Data: electron affinity and ionisation energy of 6 films that contain nitrogen, each value calculated in SIESTA with vdW-DF2. The crystal structures had been relaxed with PBEsol beforehand.

```json
[
  {"crystal": "ScAlIn2N4(110)", "crystal structure": "–", "film": "9 Å, Al at the surface", "electron affinity (eV)": 4.4, "ionisation energy (eV)": 4.48},
  {"crystal": "GaN(10-10)", "crystal structure": "wurtzite", "film": "5.5 Å", "electron affinity (eV)": 4.1, "ionisation energy (eV)": 5.95},
  {"crystal": "GaInN2(11-20)", "crystal structure": "P3m1", "film": "8.4 Å", "electron affinity (eV)": 4.9, "ionisation energy (eV)": 5.65},
  {"crystal": "ScN(001)", "crystal structure": "rock salt", "film": "11.2 Å", "electron affinity (eV)": 3.6, "ionisation energy (eV)": 3.66},
  {"crystal": "ScInN2(110)", "crystal structure": "–", "film": "9 Å, Sc at the surface", "electron affinity (eV)": 4.0, "ionisation energy (eV)": 3.97},
  {"crystal": "AlGaInN3(11-20)", "crystal structure": "P3m1", "film": "9.8 Å", "electron affinity (eV)": 4.5, "ionisation energy (eV)": 5.58}
]
```

- The electron affinity ranges from 3.6 eV for ScN(001) to 4.9 eV for GaInN2(11-20).
- In most cases, a crystal whose electron affinity is larger also has a higher ionisation energy.
- AlGaInN3(11-20) and GaN(10-10) run against this tendency. AlGaInN3(11-20) has the larger electron affinity, 4.5 eV against 4.1 eV, but its ionisation energy, 5.58 eV, is lower than the 5.95 eV of GaN(10-10).
- Of the crystals in the table, 3 contain gallium. Their mean electron affinity is 4.5 eV, against 4.0 eV for the remaining ones.